# Films with (11-20) faces that contain nitrogen: ionisation energy, band gap and electron affinity

The table lists the ionisation energy, band gap and electron affinity of 6 films with (11-20) faces that contain nitrogen, calculated with PBE+D4 in CP2K 2026.2. Structural relaxation had been done earlier with PBEsol, and those structures were used as input.

| crystal | crystal structure | film | ionisation energy (eV) | band gap (eV) | electron affinity (eV) |
|---|---|---|---|---|---|
| GaAlN2(11-20) | P3m1 | 7.9 Å | 5.691 | 2.190 | 3.50 |
| GaAl3N4(11-20) | P3m1 | 4.7 Å | 5.449 | 1.872 | 3.58 |
| In2AsN(11-20) | P3m1 | 5.8 Å | 4.923 | 0.374 | 4.55 |
| Ga2PN(11-20) | R3m | 5.3 Å | 5.169 | 0.718 | 4.45 |
| AlGaPN(11-20) | P3m1 | 7.0 Å | 5.415 | 1.148 | 4.27 |
| InAlN2(11-20) | P3m1 | 6.6 Å | 5.460 | 1.225 | 4.24 |

The calculated ionisation energy was highest for GaAlN2(11-20) (5.691 eV) and lowest for In2AsN(11-20) (4.923 eV). A higher ionisation energy generally went together with a larger band gap. Against this tendency, the band gap of InAlN2(11-20) (1.225 eV) was smaller than that of GaAl3N4(11-20) (1.872 eV), even though its ionisation energy was higher (5.460 eV against 5.449 eV).